Calculations with r2SCAN in the unnamed code gave the density of states near the Fermi level and work function of 14 films with (001) faces, which are listed here. The crystal structures had been relaxed beforehand with PBEsol.

```
crystal,crystal structure,film,DOS within 0.2 eV of the Fermi level (states/eV per atom),work function (eV)
YNi(001),Pnma,8.1 Å,0.661,3.123
Hf2Cu(001),I4/mmm,16.5 Å,1.255,3.850
Ti2CN(001),Pmmn,12.0 Å,0.279,3.876
TiSe(001),Pnma,9.3 Å,1.352,3.960
MgHg2(001),C2/m,6.8 Å,0.374,3.980
Co(001),fcc,19.1 Å,0.671,4.390
ZrNi4As2(001),P4_2/mnm,9.3 Å,0.771,4.503
FeGe(001),P2_13,4.6 Å,0.637,4.586
Co3TeSe3(001),–,"11 Å, Te at the surface",0.813,4.714
WMo2(001),Cmcm,8.9 Å,0.822,4.737
HfTiSi4(001),C2/m,12.8 Å,0.306,4.767
CoNiSi2(001),P2_1,13.3 Å,0.457,4.820
Ni3PtSi4(001),–,"9 Å, Pt at the surface",0.292,4.933
FeCo4Ru(001),–,"8 Å, Ru at the surface",0.866,5.192
```

At 5.192 eV, the work function of FeCo4Ru(001) is the largest in the set. That of YNi(001), 3.123 eV, is the smallest. No consistent relation between the density of states near the Fermi level and the work function is apparent here.